Crystals that contain oxygen and their calculated Debye temperature, density and Poisson's ratio

Calculated Debye temperature, density and Poisson's ratio for 8 crystals that contain oxygen are given in the table. The calculations used MACE-MPA-0+D3(BJ) as implemented in MACE.

| crystal | elastic Debye temperature (K) | density (g/cm³) | Poisson's ratio |
|---|---|---|---|
| Ge2SnS2O4 (P1) | 266.15 | 4.114 | 0.291 |
| La4C4SO3 (Cm) | 244.68 | 4.992 | 0.385 |
| Lu4S5O (C2) | 251.24 | 6.916 | 0.348 |
| Ba2TiPbO6 (Amm2) | 375.83 | 7.002 | 0.261 |
| Lu2ScAlO6 (P-6m2) | 479.12 | 7.117 | 0.302 |
| Ba2BiSbO6 (Fm-3m) | 375.77 | 7.228 | 0.304 |
| LuTaO4 (Immm) | 429.53 | 9.085 | 0.312 |
| GaBiO3 (cubic perovskite) | 443.30 | 9.307 | 0.307 |

The density and the Debye temperature broadly rise together. Crystals with a higher density mostly also have a higher Debye temperature. This does not hold for LuTaO4 and Lu2ScAlO6. Although the density of LuTaO4 is higher (9.085 g/cm³ compared with 7.117 g/cm³), its Debye temperature is lower (429.53 K compared with 479.12 K). At the upper end of the Debye temperature values is Lu2ScAlO6 with 479.12 K. At the lower end is La4C4SO3 with 244.68 K. For Lu2ScAlO6 the density is 7.117 g/cm³, and for Ba2BiSbO6 it is 7.228 g/cm³, so the two are close. Their Debye temperatures, however, are 479.12 K and 375.77 K.